The following table reports calculated elastic constant C12, density of states near the Fermi level and transverse speed of sound for 9 crystals of the Cu3Au type that contain palladium, obtained with PBE in VASP.

```
crystal  C12 (GPa)  DOS within 0.2 eV of the Fermi level (states/eV per atom)  transverse speed of sound (km/s)
Ni3Pd       149.21                                                       1.69                               2.9
ScPd3       118.67                                                       0.64                               2.6
FePd3       141.21                                                       0.90                               2.5
CoPd3       144.03                                                       1.62                               2.4
Pd3Ir       174.18                                                       1.48                               2.4
Pd3Rh       161.02                                                       1.96                               2.4
MnPd3       129.67                                                       0.96                               2.4
NiPd3       146.66                                                       1.81                               2.3
LaPd3        80.97                                                       0.25                               2.1
```

Values of the density of states near the Fermi level span the interval between 0.25 states/eV per atom, found for LaPd3, and 1.96 states/eV per atom, found for Pd3Rh. The density of states near the Fermi level and the elastic constant C12 are positively correlated: where the density of states near the Fermi level is higher, the elastic constant C12 is usually higher too. This trend is not without exceptions. NiPd3 has a higher density of states near the Fermi level than Pd3Ir (1.81 states/eV per atom against 1.48 states/eV per atom), yet its elastic constant C12 is lower (146.66 GPa against 174.18 GPa).